# Crystals of two elements: formation energies

For 16 crystals of two elements I give here the formation energies. The values come from my own calculations with PBE, run in the unnamed code. Of the quantities listed, only the mean atomic mass is not a calculated value, because it is given by the formula.

| crystal | formation energy (eV/atom) | mean atomic mass (u) |
|---|---|---|
| CsCl (rock salt) | −2.01 | 84.18 |
| Ta2Si (I4/mcm) | −0.56 | 129.99 |
| BaO (CsCl type) | −2.20 | 76.66 |
| Zn3N2 (Ia-3) | 0.13 | 44.83 |
| W5Ge3 (I4/mcm) | 0.20 | 142.14 |
| ZrAl3 (Pm-3m) | −0.46 | 43.04 |
| ZrCu (Pm-3m) | −0.12 | 77.39 |
| PbTe (zinc blende) | −0.22 | 167.40 |
| LiCl (CsCl type) | −1.57 | 21.20 |
| HfO2 (cotunnite) | −3.32 | 70.16 |
| LiF (zinc blende) | −2.94 | 12.97 |
| BeCl2 (Ibam) | −1.48 | 26.64 |
| BeS (rock salt) | −0.51 | 20.54 |
| CsH (rock salt) | −0.16 | 66.96 |
| Be5Au (F-43m) | −0.09 | 40.34 |
| Na3Bi (P6_3/mmc) | −0.39 | 69.49 |

The highest formation energy in the table belongs to W5Ge3 (0.20 eV/atom), the lowest to HfO2 (−3.32 eV/atom). I find no clear connection between formation energy and mean atomic mass among these crystals.